The band gaps of 9 crystals of space group R3m that contain selenium follow. They were calculated with CP2K 2026.2, using PBE. The mean atomic mass is not a calculated result. It follows from the formula.

| crystal | band gap (eV) | mean atomic mass (u) |
|---|---|---|
| Mg2SeS | 2.417 | 40 |
| LiAlSe2 | 0.687 | 48 |
| Zn7Te5Se2 | 0.477 | 90 |
| Cd7Te5Se2 | 0.228 | 113 |
| Zn3PbTe2Se2 | 0.165 | 102 |
| Cd4Hg3Te6Se | 0.000 | 135 |
| HgCdSe2 | 0.000 | 118 |
| Sn3Pb4Se2S5 | 0.000 | 107 |
| Hg7Te5Se2 | 0.000 | 157 |

There is a negative tendency. Where the band gap is larger, the mean atomic mass is mostly lower. An exception: Cd7Te5Se2 has a larger band gap than Zn3PbTe2Se2 (0.228 eV against 0.165 eV). Its mean atomic mass is higher all the same (113 u against 102 u). One element moves down its group in the series Zn7Te5Se2 0.477 eV, Cd7Te5Se2 0.228 eV, Hg7Te5Se2 0.000 eV. The band gap decreases at every step. For the 3 crystals that contain mercury, the band gap averages 0.000 eV. The remaining crystals average 0.662 eV.